Calculated minimum direct gaps of crystals of space group P3m1 that contain sulfur

For 10 crystals of space group P3m1 that contain sulfur, I computed the minimum direct gaps with VASP 6.6.1 at the r2SCAN+rVV10 level, and the results are collected in the following table. I took the structures from an earlier relaxation with r2SCAN. The mean atomic mass follows directly from the formula and does not depend on the calculations.

| crystal | minimum direct gap (eV) | mean atomic mass (u) |
|---|---|---|
| CdPbSeS | 1.20 | 107.7 |
| Cd3Te2S | 0.53 | 104.1 |
| ZnPbSeS | 1.31 | 95.9 |
| Zr2HfPb3S9 | 1.23 | 84.7 |
| Zn3Te2S | 0.82 | 80.6 |
| ZnCd2HgS4 | 1.01 | 77.4 |
| ZnCdSeS | 1.24 | 72.2 |
| MgBeHgS3 | 1.64 | 55.0 |
| MgZn7Se2S6 | 2.12 | 52.0 |
| MgZnSeS | 2.33 | 50.2 |

A larger minimum direct gap usually goes with a lower mean atomic mass in this table. ZnPbSeS does not fit this tendency: its minimum direct gap is larger than that of ZnCd2HgS4 (1.31 eV against 1.01 eV), yet its mean atomic mass is higher (95.9 u against 77.4 u).

Of the crystals in the table, 3 contain magnesium. Their mean minimum direct gap is 2.03 eV, compared with 1.05 eV for the remaining ones. Among these crystals, the minimum direct gap reaches its maximum of 2.33 eV for MgZnSeS and its minimum of 0.53 eV for Cd3Te2S.